Calculations with BLYP in VASP supplied the band gap, ionisation energy and electron affinity shown here for 6 films that contain nitrogen. Relaxation of the structures had been done with PBEsol ahead of these runs.

```
crystal	crystal structure	film	band gap (eV)	ionisation energy (eV)	electron affinity (eV)
YAlN2(11-20)	R-3m	9.6 Å	1.5	3.07	1.6
Sc2GaN3(001)	I4/mmm	13.2 Å	0.3	3.23	2.9
GaAlN2(110)	P4/mmm	10.3 Å	0.6	4.05	3.4
Ge15Sb2N18(0001)	–	8 Å, Sb at the surface	0.7	4.90	4.2
Al2GaN3(010)	Imm2	18.7 Å	2.4	5.41	3.0
Ge3N4(0001)	–	8 Å, N at the surface	0.8	5.80	5.0
```

Crystals with a higher ionisation energy mostly have a larger electron affinity as well, though not without exceptions. For Al2GaN3(010) (ionisation energy 5.41 eV, electron affinity 3.0 eV) and GaAlN2(110) (ionisation energy 4.05 eV, electron affinity 3.4 eV), the tendency fails: the higher ionisation energy belongs to Al2GaN3(010), yet its electron affinity is smaller.